Calculated density of states near the Fermi level and degree of spin polarisation near the Fermi level of crystals that contain iron

Listed below are 12 crystals that contain iron together with their density of states near the Fermi level and degree of spin polarisation near the Fermi level. Each value comes from a calculation with WC in GPAW 26.7.0. Before these calculations, the structures were relaxed with PBEsol.

```
crystal,DOS within 0.2 eV of the Fermi level (states/eV per atom),degree of spin polarisation (%)
AlGaFe4B4 (Cmmm),0.492,11
BiFeO3 (R3c),0.606,64
FeRu2Sn (Heusler),0.642,64
Fe3Rh (Fm-3m),0.720,4
MnFeNi3Pd3 (P-4m2),0.724,38
YHfFe4 (F-43m),0.753,17
FeB (Pnma),0.791,77
FePd2Pt (Heusler),0.824,19
Fe2CoPd (Pmmm),1.020,67
Fe4N (Pm-3m),1.091,27
Fe2P (P-62m),1.110,39
Fe2Co5Pt3 (P3m1),1.150,54
```

The highest density of states near the Fermi level in the table belongs to Fe2Co5Pt3 (1.150 states/eV per atom), and the lowest belongs to AlGaFe4B4 (0.492 states/eV per atom). No consistent pattern links the degree of spin polarisation near the Fermi level to the density of states near the Fermi level here.